### Computed distance to the site's neighbours, substitution energy and density of states near the Fermi level of point defects in crystals that contain selenium

For 16 point defects in crystals that contain selenium we calculated the distance to the site's neighbours, substitution energy and density of states near the Fermi level with r2SCAN in the unnamed code, and the results are gathered in the table below.

| crystal | crystal structure | defect | mean distance to neighbours (Å) | substitution energy (eV) | DOS within 0.4 eV of the Fermi level (states/eV per atom) |
|---|---|---|---|---|---|
| Cu2GeSe3 | Imm2 | S-doped, cell of 30 atoms | 2.2597 | -0.3 | 0.161 |
| ThGeSe | I4/mmm | Bi-doped, cell of 30 atoms | 3.1121 | 0.4 | 0.222 |
| Cu3SbSe4 | I-42m | W-doped, cell of 32 atoms | 2.3751 | 0.3 | 0.289 |
| Nb4VSe8 | P6_3/mmc | I-doped, cell of 26 atoms | 2.7828 | 0.7 | 0.303 |
| Cu3AsSe4 | I-42m | Te-doped, cell of 32 atoms | 2.5535 | 0.4 | 0.353 |
| CaPd5Se | P4/mmm | Al-doped, cell of 28 atoms | 2.7875 | -0.2 | 0.369 |
| Nb3Se4 | P6_3/m | Te-doped, cell of 42 atoms | 2.8314 | 1.3 | 0.429 |
| TiPtTe2Se2 | – | Cl-doped, sheet, cell of 24 atoms | 2.6034 | -1.1 | 0.450 |
| In2Ni3Se2 | R-3m | Pt-doped, cell of 28 atoms | 2.4264 | -0.3 | 0.477 |
| Pd3Se4 | I4_1/amd | Cl-doped, cell of 28 atoms | 2.6116 | -0.1 | 0.513 |
| PdSe2 | Pa-3 | Rh-doped, cell of 24 atoms | 2.5294 | -0.6 | 0.539 |
| La2SeS | P4/mmm | P-doped, cell of 32 atoms | 2.9768 | 0.9 | 0.565 |
| Cu3BiSe4 | I-42m | Zr-doped, cell of 32 atoms | 2.5727 | -3.0 | 0.571 |
| Ti5Se4 | I4/m | Sn-doped, cell of 27 atoms | 2.8526 | 3.2 | 0.654 |
| TiSe | NiAs type | Hf-doped, cell of 36 atoms | 2.6528 | 0.2 | 0.655 |
| KNi2Se2 | I4/mmm | Mg-doped, cell of 25 atoms | 2.5341 | -1.7 | 0.923 |

Of all the crystals in the table, Mg-doped KNi2Se2 has the highest density of states near the Fermi level at 0.923 states/eV per atom, while S-doped Cu2GeSe3 has the lowest at 0.161 states/eV per atom. Knowing the substitution energy of a crystal here does not tell you much about its density of states near the Fermi level, since the two are not related in any obvious way.

The defects are neutral, and their energies refer to atoms exchanged with the pure elements.